# Computed effective electron mass and band gap for crystals of two elements

In this section I turn to 6 crystals of two elements. Their effective electron mass and band gap, as listed below, come from calculations with mTASK that I carried out in VASP. The geometries come from an earlier relaxation with r2SCAN+D3(BJ). I have included the mean atomic mass for reference. It is taken from the formula, not computed.

| crystal | electron mass (mₑ) | mean atomic mass (u) | band gap (eV) |
|---|---|---|---|
| HgSe (Pnma) | 0.289 | 140 | 1.758 |
| SnO (Pmn2_1) | 0.360 | 67 | 2.412 |
| HgS (Pnma) | 0.364 | 116 | 2.382 |
| SiF4 (C2/c) | 0.698 | 21 | 12.639 |
| Te2C (Pnma) | 0.931 | 89 | 1.419 |
| GeF4 (C2/c) | 1.014 | 30 | 8.790 |

The largest band gap in the table belongs to SiF4 and the smallest to Te2C. I find that band gap and mean atomic mass tend to move in opposite directions: where the band gap is larger, the mean atomic mass is usually lower. Consider HgSe and Te2C. The band gap is 1.758 eV for HgSe and 1.419 eV for Te2C, so HgSe has the larger band gap. Its mean atomic mass, however, is higher: 140 u, as against 89 u. With a band gap of 2.412 eV, SnO is very close to HgS at 2.382 eV. The mean atomic mass, on the other hand, is 67 u for SnO and 116 u for HgS.